**Band gap and density of crystals that contain oxygen from calculation**

We calculate the band gap and density of 9 crystals that contain oxygen with PBE, using VASP, and collect the results in the table below. As a rule, PBE places volumes a bit above the measured ones. The densities then fall a bit too low.

<table>
<tr><th>crystal</th><th>structure</th><th>band gap (eV)</th><th>density (g/cm³)</th></tr>
<tr><td>Mg2Zn3O5</td><td>Cm</td><td>1.52</td><td>4.4</td></tr>
<tr><td>MgSn3O4</td><td>P4/mmm</td><td>0.00</td><td>5.2</td></tr>
<tr><td>Sr2TiMoO6</td><td>I4/m</td><td>0.00</td><td>5.5</td></tr>
<tr><td>LuY2ClO4</td><td>P4/mmm</td><td>1.54</td><td>5.6</td></tr>
<tr><td>Zn3AlGa2In3O12</td><td>Cm</td><td>1.31</td><td>5.9</td></tr>
<tr><td>GaCuSn2O6</td><td>R3</td><td>0.00</td><td>6.5</td></tr>
<tr><td>NbBiO4</td><td>Cmmm</td><td>1.47</td><td>7.0</td></tr>
<tr><td>HfZn2GeO6</td><td>R3</td><td>2.83</td><td>7.3</td></tr>
<tr><td>ZrHfTaNbO8</td><td>Cmm2</td><td>0.00</td><td>7.4</td></tr>
</table>

This set of crystals shows no clear link between density and band gap. The density is highest for ZrHfTaNbO8, at 7.4 g/cm³, and lowest for Mg2Zn3O5, at 4.4 g/cm³. Sr2TiMoO6 (5.5 g/cm³) and LuY2ClO4 (5.6 g/cm³) hardly differ in density. Their band gap values, 0.00 eV and 1.54 eV, differ clearly.